**Calculated lattice parameter a, bulk modulus, Young's modulus and transverse speed of sound for crystals with the rock-salt structure**

Below are lattice parameter a, bulk modulus, Young's modulus and transverse speed of sound of 10 crystals with the rock-salt structure. All values come from PET-OMat-S calculations in UPET 0.3.1.

<table>
<tr><th>crystal</th><th>a (Å)</th><th>bulk modulus (GPa)</th><th>Young's modulus (GPa)</th><th>transverse speed of sound (km/s)</th></tr>
<tr><td>VC</td><td>4.1611</td><td>274.46</td><td>511.7</td><td>6.088</td></tr>
<tr><td>TaP</td><td>5.0574</td><td>180.20</td><td>192.8</td><td>2.589</td></tr>
<tr><td>ZrB</td><td>4.9053</td><td>160.99</td><td>146.9</td><td>3.081</td></tr>
<tr><td>CdO</td><td>4.7845</td><td>122.67</td><td>114.4</td><td>2.337</td></tr>
<tr><td>AlP</td><td>5.0625</td><td>95.63</td><td>136.0</td><td>4.261</td></tr>
<tr><td>CeS</td><td>5.6945</td><td>73.28</td><td>103.4</td><td>2.569</td></tr>
<tr><td>CdS</td><td>5.5043</td><td>65.96</td><td>84.1</td><td>2.382</td></tr>
<tr><td>CdSe</td><td>5.7484</td><td>61.81</td><td>77.6</td><td>2.120</td></tr>
<tr><td>CdTe</td><td>6.1353</td><td>41.85</td><td>52.5</td><td>1.716</td></tr>
<tr><td>NaBr</td><td>6.0368</td><td>20.85</td><td>29.4</td><td>1.933</td></tr>
</table>

Of the crystals listed, VC has the highest transverse speed of sound (6.088 km/s) and CdTe the lowest transverse speed of sound (1.716 km/s). In most cases, the transverse speed of sound increases as the Young's modulus does. The trend does not hold for TaP and AlP. With 192.8 GPa against 136.0 GPa, the Young's modulus of TaP is higher, while its transverse speed of sound, 2.589 km/s against 4.261 km/s, is lower. Down the group, the transverse speed of sound does not change in one direction: CdO 2.337 km/s, CdS 2.382 km/s, CdSe 2.120 km/s, CdTe 1.716 km/s.